Results for crystals of space group Imm2: band gap and volume per atom

Listed here are the band gap and volume per atom of 6 crystals of space group Imm2. Each value was computed with r2SCAN in VASP.

| crystal | band gap (eV) | volume per atom (Å³) |
|---|---|---|
| SiPb2 | 0.000 | 33.5 |
| GeSb2Te3Se | 0.000 | 31.8 |
| SiSn2 | 0.265 | 29.6 |
| SiGe2 | 0.739 | 21.8 |
| Si2Ge2SnC | 0.167 | 19.1 |
| Al4AgAu3O8 | 0.986 | 11.1 |

The band gap falls steadily in the series SiGe2 0.739 eV, SiSn2 0.265 eV, SiPb2 0.000 eV, in which one element moves down its group. Crystals with a larger volume per atom mostly have a smaller band gap. Not every pair fits. For SiSn2 the volume per atom is 29.6 Å³, for Si2Ge2SnC it is 19.1 Å³, so SiSn2 has the larger volume per atom. Its band gap, 0.265 eV, is still larger than that of Si2Ge2SnC, 0.167 eV.